This entry records minimum direct gaps of 12 crystals that contain lead. The values were calculated with PW91, using SIESTA. These calculations used structures relaxed previously with PBEsol. Unlike the other columns, the mean atomic mass followed directly from the formula.

| crystal | structure | minimum direct gap (eV) | mean atomic mass (u) |
|---|---|---|---|
| Pb5Te2Se2S | R3m | 0.546 | 148.1 |
| SrZr2PbO6 | Pmm2 | 3.423 | 57.3 |
| TiSnPb2O6 | P4/mmm | 1.840 | 67.7 |
| Pb5Se4S | I4/mmm | 0.344 | 138.4 |
| Pb5TeSe2S2 | R-3m | 0.431 | 138.6 |
| ZrAl2PbO6 | Imm2 | 3.137 | 44.8 |
| Pb2P2S7 | C2 | 1.927 | 63.7 |
| ZrSnPb2O6 | P4/mmm | 2.410 | 72.0 |
| Ba3Nb2PbO9 | P6_3/mmc | 2.881 | 63.3 |
| ZrTiPb2O6 | P4/mmm | 1.684 | 64.9 |
| BaTi2PbO6 | Pmm2 | 2.160 | 53.6 |
| Ba2TiPbO6 | Amm2 | 1.163 | 62.6 |

At the top of the range in minimum direct gap stood SrZr2PbO6 with 3.423 eV, and at the bottom Pb5Se4S with 0.344 eV. On the whole, a larger minimum direct gap went with a lower mean atomic mass in this table. The comparison of ZrSnPb2O6 with Ba2TiPbO6 ran the other way. With 2.410 eV against 1.163 eV, ZrSnPb2O6 had the larger minimum direct gap, yet its mean atomic mass of 72.0 u was higher than the 62.6 u of Ba2TiPbO6. Of the crystals listed, 3 contain selenium. Their mean minimum direct gap was 0.440 eV, that of the others 2.292 eV.